Calculated elastic constant C11 and volume per atom of crystals that contain nickel

For 11 crystals that contain nickel, the elastic constant C11 and volume per atom were calculated in MACE 0.3.16 at the MACE-MPA-0 level and are listed below.

```json
[
  {"crystal": "FeNi2Pt (P3m1)", "C11 (GPa)": 310, "volume per atom (Å³)": 12.79},
  {"crystal": "NbAlNiRu (P4mm)", "C11 (GPa)": 290, "volume per atom (Å³)": 14.29},
  {"crystal": "FeNi4Au2 (R-3m)", "C11 (GPa)": 265, "volume per atom (Å³)": 13.49},
  {"crystal": "Al3NiPtRu (P4mm)", "C11 (GPa)": 260, "volume per atom (Å³)": 13.38},
  {"crystal": "Ga2Ni6B (P-62m)", "C11 (GPa)": 258, "volume per atom (Å³)": 10.90},
  {"crystal": "Co2NiGe (Heusler)", "C11 (GPa)": 230, "volume per atom (Å³)": 11.30},
  {"crystal": "HfNiSi2 (P4/mmm)", "C11 (GPa)": 207, "volume per atom (Å³)": 14.09},
  {"crystal": "NiS (NiAs type)", "C11 (GPa)": 169, "volume per atom (Å³)": 13.47},
  {"crystal": "FeNi2Pt (Heusler)", "C11 (GPa)": 167, "volume per atom (Å³)": 12.68},
  {"crystal": "ZnNi2Ge (Heusler)", "C11 (GPa)": 147, "volume per atom (Å³)": 12.36},
  {"crystal": "NiAu2Sn (Heusler)", "C11 (GPa)": 100, "volume per atom (Å³)": 17.32}
]
```

Volume per atom and elastic constant C11 do not appear to be related in any clear way here. FeNi2Pt (P3m1) and FeNi2Pt (Heusler) have nearly the same volume per atom (12.79 Å³ and 12.68 Å³) but clearly different elastic constants C11 (310 GPa and 167 GPa). The highest elastic constant C11 in the table belongs to FeNi2Pt (P3m1) (310 GPa), the lowest to NiAu2Sn (100 GPa).